The table below gives the degree of spin polarisation near the Fermi level, volume per atom, density and maximum atomic spin moment of 9 crystals that contain manganese, which I calculated with OFR2 in VASP.

```
crystal,structure,degree of spin polarisation (%),volume per atom (Å³),density (g/cm³),max. spin moment of an atom (μB)
Mn2N,P-31m,12,9.623,7.1,2.256
MnNi,CsCl type,58,11.980,7.9,3.609
MnInCo2,Heusler,13,12.822,9.3,3.020
MnCo2Sn,Heusler,74,12.890,9.4,3.229
MnCo2Pb,Heusler,46,13.606,11.6,3.340
MnPd2Sn,Heusler,13,15.928,10.1,3.987
MnPt2Sn,Heusler,18,16.198,14.4,3.922
MnAg2Sn,Heusler,31,17.893,9.0,4.013
MnAu2Sn,Heusler,38,18.113,13.0,4.039
```

The maximum atomic spin moment and the degree of spin polarisation near the Fermi level do not follow each other in any clear way here. Of all entries, MnCo2Sn shows the highest degree of spin polarisation near the Fermi level (74 %) and Mn2N the lowest (12 %).